### Results for crystals that contain germanium: effective hole mass and minimum direct gap

Using GPAW 26.7.0 with RPBE, I obtained the effective hole mass and minimum direct gap of 7 crystals that contain germanium, listed in the table below. The crystal structures had been relaxed with PBEsol before these calculations. Unlike the other columns, the mean atomic mass was not calculated but obtained from the formula.

| crystal | mean atomic mass (u) | hole mass (mₑ) | minimum direct gap (eV) |
|---|---|---|---|
| SiGeO4 (P2_1/c) | 27.45 | 1.3 | 2.847 |
| ZrSi2GeO8 (I-4m2) | 29.00 | 2.0 | 1.614 |
| TiGeO4 (P-42_1m) | 30.75 | 1.7 | 1.613 |
| ZnGeP2 (I-42d) | 49.99 | 0.2 | 1.497 |
| GeSnO4 (P-42_1m) | 42.56 | 1.5 | 1.115 |
| Si7Ge5 (Cm) | 46.65 | 0.2 | 0.692 |
| Ge2Pb4TeSe4S (Amm2) | 120.80 | 0.2 | 0.602 |

Crystals with a larger minimum direct gap tend to have a lower mean atomic mass, although the trend is not without exceptions. For ZnGeP2 and GeSnO4, the trend is reversed: ZnGeP2 has the larger minimum direct gap of the two (1.497 eV and 1.115 eV), but the mean atomic mass of ZnGeP2 (49.99 u) is higher than that of GeSnO4 (42.56 u). Averaged over the 4 crystals that contain oxygen, the minimum direct gap is 1.797 eV. For the remaining crystals, the mean is 0.930 eV. The smallest minimum direct gap in this set is that of Ge2Pb4TeSe4S (0.602 eV), and the largest is that of SiGeO4 (2.847 eV).